Values of electron affinity and band gap across films with (001) faces

Using SIESTA 5.4.2 at the PBEsol level, we calculated the electron affinity and band gap of 7 films with (001) faces. The table summarizes the results. The crystal structures were relaxed beforehand with r2SCAN.

| crystal | crystal structure | film | electron affinity (eV) | band gap (eV) |
|---|---|---|---|---|
| NaSb(001) | P2_1/c | 5.5 Å | 2.11 | 1.2 |
| MgZnO2(001) | I4_1/amd | 4.3 Å | 2.93 | 1.5 |
| YWN3(001) | C2/c | 8.7 Å | 3.79 | 1.6 |
| TiO2(001) | I4_1/amd | 7.2 Å | 4.44 | 1.5 |
| LuVO4(001) | I4_1/a | 8.2 Å | 4.71 | 2.6 |
| AgReO4(001) | I4_1/a | 5.7 Å | 5.08 | 2.0 |
| Ta2O5(001) | C2/c | 8.1 Å | 5.10 | 3.0 |

The band gap spans from 1.2 eV for NaSb(001) to 3.0 eV for Ta2O5(001). In most cases, the band gap is larger where the electron affinity is larger. Compared with YWN3(001), TiO2(001) has a larger electron affinity, 4.44 eV against 3.79 eV, and nevertheless a smaller band gap, 1.5 eV against 1.6 eV. AgReO4(001) (electron affinity 5.08 eV, band gap 2.0 eV) and Ta2O5(001) (electron affinity 5.10 eV, band gap 3.0 eV) match in electron affinity but not in band gap.